# Results for crystals that contain titanium: volumes per atom

This table lists the volumes per atom of 14 crystals that contain titanium, calculated with revPBE+D3(BJ) in VASP. The mean atomic mass column comes straight from the chemical formula, not from the calculations.

| crystal | mean atomic mass (u) | volume per atom (Å³) |
|---|---|---|
| TiTe2 (CdI2 type) | 101.02 | 24.21 |
| TiSe2 (CdI2 type) | 68.60 | 19.71 |
| TiAl (CsCl type) | 37.42 | 15.11 |
| TiAl3 (I4/mmm) | 32.20 | 14.95 |
| TiSi2 (Fddd) | 34.68 | 13.17 |
| BaTiO3 (P4mm) | 46.64 | 13.08 |
| BaTiO3 (cubic perovskite) | 46.64 | 12.86 |
| PbTiO3 (cubic perovskite) | 60.61 | 12.23 |
| TiO2 (P4_2/mnm) | 26.62 | 10.45 |
| TiC (WC type) | 29.94 | 10.34 |
| TiC (rock salt) | 29.94 | 9.74 |
| TiH (wurtzite) | 24.44 | 9.43 |
| TiN (rock salt) | 30.94 | 9.18 |
| TiB2 (P6/mmm) | 23.16 | 8.15 |

Among these, TiTe2 has the largest volume per atom (24.21 Å³) and TiB2 has the smallest volume per atom (8.15 Å³). Crystals with a larger volume per atom tend to have a higher mean atomic mass as well. TiAl3 and PbTiO3 go against the trend. With 14.95 Å³ against 12.23 Å³, TiAl3 has the larger volume per atom, yet its mean atomic mass of 32.20 u is lower than the 60.61 u of PbTiO3. The same happens with TiO2 and TiN: TiO2 has the larger volume per atom, 10.45 Å³ versus 9.18 Å³, while its mean atomic mass is lower, 26.62 u versus 30.94 u.